Point defects in crystals that contain gallium: defect formation energy and maximum shift of a host atom

Below are 18 point defects in crystals that contain gallium. For each, the defect formation energy and maximum shift of a host atom are given. The values come from SevenNet-l3i5+D3(BJ) calculations in SevenNet 0.13.0.

```
crystal,crystal structure,defect,defect formation energy (eV),max. shift of a host atom (Å)
AlGaSbP,Cm,"P-on-Sb antisite, −1.5% biaxial strain in the (10-10) plane, cell of 36 atoms",-0.850,0.248
GaInS2,P-6m2,"In-on-Ga antisite, cell of 32 atoms",0.140,0.124
AlGaAg2S4,I-4,"Ag-on-S antisite, cell of 32 atoms",3.031,0.835
Cs2LiGaF6,P-3m1,"Li interstitial, cell of 31 atoms",-0.840,0.553
AlGa3As2P2,P3m1,"Al interstitial, cell of 33 atoms",1.508,2.531
AlGaIn3N5,R3m,"In vacancy (site 2 of 3), cell of 29 atoms",6.331,0.140
GaInSe2,P-3m1,"H interstitial, cell of 33 atoms",0.509,0.626
Sc3Al2GaN6,R3,"Ga-on-Sc antisite, cell of 24 atoms",2.151,0.131
GaIn5Sb2P4,C222,"In vacancy (site 3 of 3), cell of 23 atoms",2.909,0.210
Ga3InTe2Se2,P3m1,"Te vacancy (site 1 of 2), cell of 31 atoms",2.173,0.378
GaP,zinc blende,"Ga interstitial, cell of 33 atoms",3.289,0.125
AlGaInN3,P3m1,"Al-on-Ga antisite (site 1 of 2), cell of 36 atoms",-1.739,0.058
Zn3AlGaO6,R3m,"O vacancy (site 6 of 6), cell of 32 atoms",4.931,0.558
Al5GaN6,Cm,"Ga-on-Al antisite (site 2 of 5), cell of 36 atoms",1.911,0.055
GaAlAs2,R3m,"As vacancy (next to 3 Al and 1 Ga), cell of 27 atoms",3.312,0.621
GaAlN2,P4/mmm,"N vacancy (next to 2 Al and 4 Ga), +0.8% biaxial strain in the (001) plane, cell of 31 atoms",3.475,0.142
GaN,wurtzite,"N interstitial, cell of 37 atoms",3.439,0.648
Ga2AsP,R3m,"Ga-on-P antisite (site 2 of 2), cell of 32 atoms",1.506,0.034
```

The maximum shift of a host atom does not predict the defect formation energy here. No clear tendency is visible. For the 3 crystals that contain arsenic, the maximum shift of a host atom averages 1.062 Å. The remaining crystals average 0.322 Å. The defects are neutral. Their energies refer to atoms exchanged with the pure elements.